# Calculated minimum direct gap, electron affinity and ionisation energy of sheets that contain platinum

Listed below are 6 sheets that contain platinum with their minimum direct gap, electron affinity and ionisation energy, as obtained from HSE06@PBE calculations in GPAW 26.7.0. The crystal structures used here had been relaxed beforehand with rev-vdW-DF2.

| crystal | form | minimum direct gap (eV) | electron affinity (eV) | ionisation energy (eV) |
|---|---|---|---|---|
| PtSnSe4 | 2 layers | 1.40 | 4.547 | 5.947 |
| PtSnP2Se6 | 2 layers | 1.39 | 4.439 | 5.782 |
| PtSnSe2S2 | 2 layers | 1.53 | 4.641 | 5.959 |
| PtS2 | 2 layers | 1.99 | 4.619 | 6.181 |
| ZnPtO2 | single layer | 2.76 | 4.529 | 6.707 |
| PtSn3Se8 | 2 layers | 1.30 | 4.857 | 6.158 |

At the upper end of the range of ionisation energy lies ZnPtO2 with 6.707 eV. At the lower end lies PtSnP2Se6 with 5.782 eV. In general, a higher ionisation energy goes with a larger minimum direct gap in this table, although the relation does not hold for every pair. Against this tendency, the minimum direct gap of PtSn3Se8 (1.30 eV) is smaller than that of PtSnSe4 (1.40 eV), even though the ionisation energy of PtSn3Se8 (6.158 eV) is higher than that of PtSnSe4 (5.947 eV).